Calculated minimum optical phonon frequency and mean nearest-neighbour distance for crystals of space group P4/mmm

This memo covers 7 crystals of space group P4/mmm. For each, minimum optical phonon frequency and mean nearest-neighbour distance were calculated with PET-OMAD-S, using UPET 0.3.1.

```
crystal,min. optical phonon at Γ (cm⁻¹),mean nearest-neighbour distance (Å)
In5Sb4As,-26.03,3.136
Sc2AlGa,60.86,2.881
ZnAl7,112.81,2.823
ZnPdW6,111.61,2.766
CoMo,179.23,2.608
HfAlC2,174.14,2.218
YScAl2N4,-264.60,2.138
```

The mean nearest-neighbour distance of In5Sb4As is the largest in the set (3.136 Å). The mean nearest-neighbour distance of YScAl2N4 is the smallest (2.138 Å). In this table the minimum optical phonon frequency and the mean nearest-neighbour distance show no clear relation. A negative entry in this table marks an imaginary frequency. Such a mode means the structure is unstable as given.